The table below collects the density and volume per atom for 18 crystals of space group P2_1/m, computed with MACE-MPA-0 in MACE 0.3.16. The mean atomic mass column isn't a calculated result, since it simply follows from the formula. Here the calculations say nothing about whether each crystal can be made. Some of them exist only on paper.

```
crystal     mean atomic mass (u)  density (g/cm³)  volume per atom (Å³)
MgCuO2                        30             4.76                 10.46
TaVO5                         45             5.53                 13.38
WMoO6                         47             5.35                 14.57
Ti2Ni2SiGe                    52             6.35                 13.69
Na5InSe4                      55             3.35                 27.09
Co2SiGe                       55             7.33                 12.38
NiPdSi2                       55             6.86                 13.39
TiTaSi2                       71             7.90                 14.98
ZrHfSi2                       81             7.81                 17.32
Ni3IrGe4                      82             9.52                 14.37
Si2GeSb4                      88             4.51                 32.41
NiPt3Si4                      95            10.86                 14.45
CuAg2Sn                       99             9.27                 17.82
ZrHfPdP                      102             9.60                 17.60
Ta3NbC2                      110            13.15                 13.89
CdSn2Te2Se                   114             6.36                 29.75
Pb2SeS                       131             7.59                 28.75
WMo                          140            14.65                 15.86
```

If we look down the density column, WMo has the highest density, 14.65 g/cm³, while Na5InSe4 has the lowest density, 3.35 g/cm³. There's a trend here: go to a higher mean atomic mass and the density tends to be higher too. Take CdSn2Te2Se and Ni3IrGe4, though. The mean atomic mass of CdSn2Te2Se is higher, 114 u to 82 u, but its density, at 6.36 g/cm³, is lower than the 9.52 g/cm³ of Ni3IrGe4. Look at the volumes per atom, 29.75 Å³ for CdSn2Te2Se and 14.37 Å³ for Ni3IrGe4. Density is mean atomic mass over that volume, so the extra room in CdSn2Te2Se outweighs its heavier atoms and makes it the less dense crystal. A further pair goes against the trend. Comparing Si2GeSb4 with Co2SiGe, the mean atomic mass is 88 u against 55 u, so Si2GeSb4 has the higher mean atomic mass, while its density comes out lower: 4.51 g/cm³ against 7.33 g/cm³. Even with heavier atoms, Si2GeSb4 comes out less dense than Co2SiGe. Its atoms take up more room (32.41 Å³ against 12.38 Å³), and with density being mean atomic mass over volume per atom, that is what does it. Here's one grouping: 3 crystals that contain oxygen, with a mean density of 5.21 g/cm³, and the others, with a mean of 8.34 g/cm³.